Tabulated are calculated maximum gap near the Fermi level and maximum shift of a host atom (PBE, the unnamed code) for 10 point defects in crystals that contain arsenic.

| crystal | crystal structure | defect | max. gap near the Fermi level (eV) | max. shift of a host atom (Å) |
|---|---|---|---|---|
| SiGe5AsP5 | – | As-on-P antisite (site 3 of 5), sheet, cell of 36 atoms | 1.50 | 0.04 |
| Al2In2AsP3 | Pmm2 | In-on-Al antisite (next to 4 P), cell of 32 atoms | 1.21 | 0.15 |
| Ca2Be4As3P | Cm | P vacancy, cell of 49 atoms | 0.96 | 0.28 |
| BAs | zinc blende | B vacancy, cell of 53 atoms | 0.69 | 0.03 |
| AlInAs2 | Ima2 | Al-on-In antisite (site 1 of 2), cell of 32 atoms | 0.51 | 0.14 |
| Al2SbAs | P-4m2 | Sb vacancy, cell of 31 atoms | 0.48 | 0.65 |
| Zn2SiGeAs4 | I-4 | Si-on-Ge antisite, cell of 40 atoms | 0.46 | 0.07 |
| Tl3AsSe3 | R3m | As-on-Tl antisite, cell of 28 atoms | 0.45 | 0.39 |
| Ga2AsP | P-4m2 | Ga-on-P antisite, cell of 32 atoms | 0.35 | 0.09 |
| As2Se3 | – | Se vacancy (site 2 of 3), sheet, cell of 29 atoms | 0.32 | 0.12 |

Extremes of maximum gap near the Fermi level: the As-on-P antisite in SiGe5AsP5 at 1.50 eV and the Se vacancy in As2Se3 at 0.32 eV. Sorting by maximum shift of a host atom reveals no consistent pattern in the maximum gap near the Fermi level. Averaged over the 4 crystals that contain phosphorus, the maximum gap near the Fermi level is 1.00 eV. The remaining crystals average 0.48 eV.